For this exercise we calculated the volume per atom and density of 17 crystals that contain titanium with PBE, using VASP 6.6.1, and collected the results in the table. The mean atomic mass in the table is not a result of the calculations. It follows from the formula alone. One should expect PBE to give volumes slightly above the measured ones. The densities are then slightly too low.

```
crystal                     mean atomic mass (u)  volume per atom (Å³)  density (g/cm³)
TiB3 (Cu3Au type)                          20.07                   8.1              4.1
TiH4 (P1)                                  10.38                   8.4              2.0
Ti2C5 (P6/mmm)                             22.26                  10.3              3.6
ZrTiN (P4/mmm)                             51.03                  14.4              5.9
TiSi5 (P6/mmm)                             31.38                  14.5              3.6
Ti7Si16 (P1)                               34.11                  14.8              3.8
ZrTi2B3 (P6/mmm)                           36.56                  15.4              4.0
LiTi (CsCl type)                           27.40                  16.0              2.8
Ti3W2 (P6_3/mmc)                          102.26                  16.7             10.2
TiSi2 (Pmmm)                               34.68                  17.1              3.4
HfTi2Ge3 (P-4m2)                           82.02                  17.5              7.8
Ti2Se3 (R-3m)                              66.53                  19.8              5.6
Ti4W (Im-3m)                               75.06                  21.0              5.9
Ti2SnTe2 (I4/mmm)                          93.93                  22.7              6.9
TiMoSe4 (P-3m1)                            76.62                  23.3              5.5
TiInSe3 (cubic perovskite)                 79.92                  25.5              5.2
Ti2Si3 (P4/mmm)                            36.00                  27.9              2.1
```

Compare the volume per atom with the mean atomic mass: where one is larger, the other is usually higher too. A counterexample is found in Ti2Si3 and Ti3W2: 27.9 Å³ against 16.7 Å³ in volume per atom, so Ti2Si3 has the larger volume per atom, but 36.00 u against 102.26 u in mean atomic mass, so its mean atomic mass is lower. Split the table into the 3 crystals that contain selenium and the rest. The mean volume per atom is 22.9 Å³ in the first group and 16.1 Å³ in the second.